# Mean nearest-neighbour distance, electron affinity, surface energy and ionisation energy of films that contain oxygen

I calculated the mean nearest-neighbour distance, electron affinity, surface energy and ionisation energy of 13 films that contain oxygen with PBEsol, running GPAW, and set out the values in the table below.

```
crystal         crystal structure    film  mean nearest-neighbour distance (Å)  electron affinity (eV)  surface energy (J/m²)  ionisation energy (eV)
Mg2ZnO3(10-10)              P-3m1  10.4 Å                                1.991                   3.860                   2.69                    3.98
ZrHfO4(001)                P2_1/c   5.4 Å                                1.960                   3.187                   1.37                    6.76
MgGeO3(100)                  Pnma   5.1 Å                                1.867                   4.045                   1.31                    6.20
SnO2(100)                  rutile   4.8 Å                                2.010                   6.187                   1.29                    8.07
TaAlO4(110)                I4_1md   6.9 Å                                1.874                   4.614                   1.27                    8.00
Sr2HfTiO6(100)               I4/m   8.4 Å                                2.042                   3.148                   1.23                    6.15
NaLaO2(11-20)                R-3m   5.5 Å                                2.318                   1.534                   1.20                    3.38
LaYO3(11-20)                 P3m1   3.8 Å                                2.158                   1.497                   1.02                    4.44
HfTiO4(100)                Pmn2_1   7.8 Å                                1.850                   3.471                   0.54                    7.41
CdPbO2(010)                P2_1/m   6.0 Å                                2.072                   3.066                   0.44                    5.01
Bi2SeO2(101)               I4/mmm   3.7 Å                                2.272                   3.463                   0.41                    5.14
NaNO2(100)                   Imm2   8.9 Å                                1.546                   3.166                   0.19                    5.40
CO2(0001)                  P3_121   4.6 Å                                1.290                   3.765                  −0.80                    9.23
```

I find that ionisation energy and electron affinity tend to rise together: where the ionisation energy is higher, the electron affinity is usually larger as well. Consider Sr2HfTiO6(100) and Mg2ZnO3(10-10). The ionisation energy is 6.15 eV for Sr2HfTiO6(100) and 3.98 eV for Mg2ZnO3(10-10), so Sr2HfTiO6(100) has the higher ionisation energy. Its electron affinity, however, is smaller: 3.148 eV, as against 3.860 eV.